This table holds calculated minimum direct gaps for 14 crystals of space group Cm. The calculations used HSE06@PBE and were run in GPAW 26.7.0. Before these calculations, all structures had been relaxed with PBE. The mean atomic mass needs no calculation. It is fixed by the formula.

| crystal | mean atomic mass (u) | minimum direct gap (eV) |
|---|---|---|
| Na5Sb5P6H2 | 50.65 | 1.2 |
| Mg2Hg2TeSe3 | 101.79 | 1.0 |
| Si4SnC5 | 29.11 | 2.2 |
| Li4GeCS6 | 25.40 | 2.3 |
| AlIn3B2P6 | 48.24 | 1.3 |
| Si2SnC3 | 35.15 | 2.1 |
| YGa2InN4 | 49.90 | 1.7 |
| ZnBe3TeSe2S | 51.25 | 2.5 |
| AlGa2In3N6 | 49.58 | 1.5 |
| AlGa3S6 | 42.85 | 2.1 |
| CdPbS2 | 95.93 | 1.9 |
| AlB2N3 | 15.10 | 4.6 |
| Zn4B3SbO10 | 31.98 | 4.2 |
| TaNbS5 | 62.02 | 1.6 |

The largest minimum direct gap is found for AlB2N3, with 4.6 eV. The smallest is found for Mg2Hg2TeSe3, with 1.0 eV. A larger minimum direct gap tends to go with a lower mean atomic mass. This is a tendency, not a strict rule. The tendency does not hold for ZnBe3TeSe2S and AlIn3B2P6. Here ZnBe3TeSe2S has the larger minimum direct gap, 2.5 eV against 1.3 eV, but a higher mean atomic mass, 51.25 u against 48.24 u. CdPbS2 is another exception. It has the larger minimum direct gap (1.9 eV against 1.2 eV for Na5Sb5P6H2), but its mean atomic mass is higher: 95.93 u against 50.65 u. Averaged over the 3 crystals that contain boron, the minimum direct gap is 3.4 eV. Over the remaining crystals it is 1.8 eV.